This table holds calculated mean nearest-neighbour distance, formation energy, band gap and density for 10 crystals of space group C2/m that contain chlorine. The method was rev-vdW-DF2, and the program VASP.

```
crystal     mean nearest-neighbour distance (Å)  formation energy (eV/atom)  band gap (eV)  density (g/cm³)
CdFeCl4                                    2.51                       −1.00            0.0              3.8
CuCl2                                      2.29                       −0.64            0.0              3.5
InCuCl4                                    2.53                       −0.96            0.5              3.9
FeCl2                                      2.45                       −0.81            0.0              3.4
HfCl3                                      2.48                       −1.82            0.0              5.0
GaAgBr2Cl2                                 2.53                       −0.88            1.1              4.6
MnNi2Cl6                                   2.40                       −0.89            0.4              3.5
GaTlBr2Cl2                                 2.60                       −1.06            1.8              5.2
CdCoCl4                                    2.48                       −0.93            0.4              3.9
CdSnCl4                                    2.70                       −1.17            2.8              3.8
```

As a tendency, the crystals whose mean nearest-neighbour distance is larger also show a larger band gap. Compared with MnNi2Cl6, CdFeCl4 has a larger mean nearest-neighbour distance, 2.51 Å against 2.40 Å. Its band gap, however, is smaller: 0.0 eV against 0.4 eV.